Calculated distance to the site's neighbours and change in volume per atom of point defects in crystals that contain tantalum

Listed below are 21 point defects in crystals that contain tantalum with their distance to the site's neighbours and change in volume per atom. The values were calculated in UPET 0.3.1 at the PET-OMat-S level.

| crystal | crystal structure | defect | mean distance to neighbours (Å) | change in volume (%) |
|---|---|---|---|---|
| Ta2GaC | P6_3/mmc | Ge-doped, cell of 32 atoms | 2.9748 | -0.154 |
| TaW | Cmmm | 12.5% Mo | 2.8037 | -0.132 |
| TiTaAl4 | Amm2 | Fe-doped, cell of 36 atoms | 2.7921 | -0.777 |
| TaWMo3P5 | P3m1 | 20% Se | 2.6500 | 2.840 |
| TaNbC | P3m1 | 16.7% Pb | 2.6342 | 2.805 |
| Ta2AsP | Imm2 | Se-doped, cell of 36 atoms | 2.6194 | 0.611 |
| TaNb5As3P3 | C2 | S-doped, cell of 36 atoms | 2.5782 | -0.192 |
| TaMnSi | P-62m | Ge-doped, cell of 27 atoms | 2.4937 | 0.704 |
| Ta2Nb3C5 | R-3m | Bi-doped, cell of 40 atoms | 2.3889 | 2.568 |
| TaNbVN3 | P-6 | 16.7% S | 2.3582 | 8.395 |
| Ta6Ni16Si7 | Fm-3m | Ge-doped, cell of 29 atoms | 2.3152 | 0.854 |
| Ta3NbC2 | P2/m | 25% B | 2.2378 | 1.150 |
| ZrTaNb2N4 | P3m1 | Ti-doped, cell of 32 atoms | 2.2035 | -0.529 |
| Ti2TaSi3C6 | P3m1 | Sc-doped, cell of 36 atoms | 2.1666 | 1.196 |
| Ba2TaAlO6 | Fm-3m | Zn-doped, cell of 40 atoms | 2.1018 | 2.203 |
| Ta2NbN3 | P3 | Mo-doped, cell of 36 atoms | 2.0414 | -0.421 |
| TaNbN2 | Pmc2_1 | 25% Ti | 2.0351 | -0.503 |
| TaNbO5 | Pmc2_1 | 5% N | 2.0111 | 0.308 |
| TaSi4C5 | P3m1 | Ge-doped, cell of 40 atoms | 1.9852 | 0.763 |
| TaSi5C6 | P3m1 | B-doped, cell of 48 atoms | 1.9436 | 1.028 |
| TaPO5 | C2/c | As-doped, cell of 28 atoms | 1.7060 | 2.665 |

The calculated change in volume per atom was largest for TaNbVN3 with 16.7% S (8.395 %) and smallest for Fe-doped TiTaAl4 (-0.777 %). The change in volume per atom and the distance to the site's neighbours appeared unrelated across the table.